## Overview of the longitudinal speed of sound, elastic constant C33, bulk modulus and maximum zone-centre phonon frequency without LO shift of crystals that contain germanium

This table gives the longitudinal speed of sound, elastic constant C33, bulk modulus and maximum zone-centre phonon frequency without LO shift of 14 crystals that contain germanium. All values were calculated with PET-OMat-S using UPET 0.3.1.

| crystal | longitudinal speed of sound (km/s) | C33 (GPa) | bulk modulus (GPa) | max. phonon at Γ, no LO shift (cm⁻¹) |
|---|---|---|---|---|
| MnFeGe4 (I422) | 5.119 | 240 | 105.1 | 301 |
| NiPdSiGe (Pmm2) | 5.078 | 271 | 138.4 | 275 |
| MgCdGePbO6 (R3) | 5.572 | 200 | 135.9 | 599 |
| Si5Ge (P3m1) | 7.532 | 176 | 82.4 | 493 |
| GeSnSeS (R3m) | 3.488 | 36 | 34.0 | 223 |
| Mn6GePb (P4/mmm) | 4.316 | 143 | 97.8 | 279 |
| Co3PtSi3Ge (R3) | 5.601 | 315 | 192.0 | 379 |
| HfCo6Si3Ge3 (P-6m2) | 6.246 | 465 | 185.4 | 443 |
| Pt6Si2Ge (P-6) | 3.938 | 217 | 192.7 | 353 |
| LaMnCrGe2 (I-4m2) | 4.622 | 124 | 76.6 | 267 |
| Cr3Mo3Ge2 (R32) | 6.502 | 379 | 237.7 | 273 |
| GeSnTeSe (P4/mmm) | 3.646 | 132 | 45.7 | 98 |
| PtGeO2 (R-3m) | 4.494 | 375 | 141.0 | 478 |
| Ge4SnPb (P3m1) | 3.628 | 89 | 44.0 | 239 |

The bulk modulus and the elastic constant C33 mostly rise together in this table: a higher bulk modulus usually goes with a higher elastic constant C33. The tendency does not hold for Pt6Si2Ge and PtGeO2. The bulk modulus of Pt6Si2Ge is higher (192.7 GPa, against 141.0 GPa for PtGeO2). Its elastic constant C33 is lower (217 GPa, against 375 GPa).